The table below lists elastic constant C12, maximum zone-centre phonon frequency without LO shift and elastic constant C11 for 9 crystals of four elements. All values are calculated, using PET-OMAD-S in UPET.

\begin{tabular}{lrrrr}
\hline
crystal & structure & C12 (GPa) & max. phonon at Γ, no LO shift (cm⁻¹) & C11 (GPa) \\
\hline
Ga3InAsN3 & P3m1 & 96 & 645 & 172.67 \\
Ca6BiPCl6 & P4/mmm & 12 & 323 & 89.67 \\
Hf3TiC2N2 & P4mm & 176 & 633 & 458.72 \\
ZrNb2MoN4 & P-6m2 & 191 & 646 & 476.66 \\
InAg6AuS4 & R-3 & 50 & 273 & 71.85 \\
In2B2Sb3P & P3m1 & 37 & 646 & 93.59 \\
LuYBiAs & R3m & 37 & 168 & 91.40 \\
CsLaAsCl & R3m & 19 & 169 & 54.03 \\
GaIn2SbAs4 & I-4 & 45 & 227 & 52.93 \\
\hline
\end{tabular}

If you sort by maximum zone-centre phonon frequency without LO shift, the elastic constant C11 mostly rises along with it. A higher maximum zone-centre phonon frequency without LO shift tends to mean a higher elastic constant C11. The trend breaks for InAg6AuS4 and LuYBiAs. Their maximum zone-centre phonon frequencies without LO shift are 273 cm⁻¹ and 168 cm⁻¹, their elastic constants C11 71.85 GPa and 91.40 GPa. So InAg6AuS4 has the higher maximum zone-centre phonon frequency without LO shift but a lower elastic constant C11.